The entries of the following table give the outward shift of the neighbours, maximum shift of a host atom and defect formation energy of 8 point defects in crystals that contain molybdenum, as computed with optB88-vdW in CP2K.

\begin{tabular}{lrrrrr}
\hline
crystal & crystal structure & defect & mean outward shift of neighbours (Å) & max. shift of a host atom (Å) & defect formation energy (eV) \\
\hline
Ta2WMoS8 & Pmm2 & Ta vacancy (site 2 of 2), cell of 23 atoms & 0.04 & 0.1 & 6.468 \\
VReMo2S8 & Pmm2 & Mo vacancy (site 2 of 2), cell of 23 atoms & 0.02 & 0.1 & 5.267 \\
WMoTeS3 & P3m1 & Te-on-Mo antisite, cell of 24 atoms & 0.23 & 0.3 & 4.958 \\
WMoSe4 & P-6m2 & Mo vacancy, −1.6\% biaxial strain in the (0001) plane, cell of 23 atoms & -0.08 & 0.1 & 4.608 \\
ZrMoS4 & P-6m2 & S-on-Mo antisite, cell of 24 atoms & 0.10 & 0.2 & 4.606 \\
ReMo3S8 & Pmm2 & S vacancy (site 4 of 4), cell of 23 atoms & 0.06 & 0.2 & 2.110 \\
TaReMo2S8 & Pmm2 & Ta-on-Mo antisite (site 2 of 2), cell of 24 atoms & 0.01 & 0.0 & -0.747 \\
NbW2MoSe8 & P-6m2 & Nb-on-W antisite, cell of 36 atoms & 0.04 & 0.0 & -0.982 \\
\hline
\end{tabular}

The two ends of the range in outward shift of the neighbours are marked by the Te-on-Mo antisite in WMoTeS3, with 0.23 Å, and by the Mo vacancy in WMoSe4, with -0.08 Å. On the whole, the maximum shift of a host atom follows the outward shift of the neighbours, with crystals of larger outward shift of the neighbours mostly showing a larger maximum shift of a host atom. A counterexample is provided by the Nb-on-W antisite in NbW2MoSe8, whose outward shift of the neighbours of 0.04 Å is larger than the -0.08 Å of the Mo vacancy in WMoSe4, while its maximum shift of a host atom of 0.0 Å is smaller than that of the Mo vacancy in WMoSe4, which is 0.1 Å. All defects considered here are neutral. Their energies are given for atoms exchanged with the pure elements.